Below are 11 crystals that contain oxygen with their mean nearest-neighbour distance, Debye temperature and shear modulus, all calculated with MACE-MPA-0 using MACE.

| crystal | mean nearest-neighbour distance (Å) | elastic Debye temperature (K) | shear modulus (GPa) |
|---|---|---|---|
| La2AlFeO6 (Fm-3m) | 2.0736 | 563.92 | 97 |
| HfNbO4 (R-3m) | 2.1869 | 501.41 | 94 |
| NaLiLa2Hf4O12 (P1) | 2.1303 | 461.79 | 83 |
| Ba2ZrPbO6 (Fm-3m) | 2.3034 | 407.68 | 67 |
| Zr2SnPb3O9 (Cm) | 2.1373 | 335.11 | 48 |
| Sc4HfSi2GeO14 (Cm) | 1.7968 | 477.85 | 47 |
| GaInCu2O4 (C2/m) | 1.9209 | 385.06 | 44 |
| LaNdO3 (P3m1) | 2.4152 | 311.25 | 38 |
| Na2NbSbO6 (R3) | 2.0587 | 389.81 | 34 |
| In4Si3O12 (I-43d) | 1.7543 | 369.11 | 34 |
| Ba2I2O (Ibam) | 2.9795 | 145.09 | 10 |

The Debye temperature ranges from 145.09 K for Ba2I2O to 563.92 K for La2AlFeO6. As a tendency, the shear modulus is higher where the Debye temperature is higher. Na2NbSbO6 and Zr2SnPb3O9 go against it. Although the Debye temperature of Na2NbSbO6 (389.81 K) is higher than that of Zr2SnPb3O9 (335.11 K), its shear modulus (34 GPa) is lower than the 48 GPa of Zr2SnPb3O9.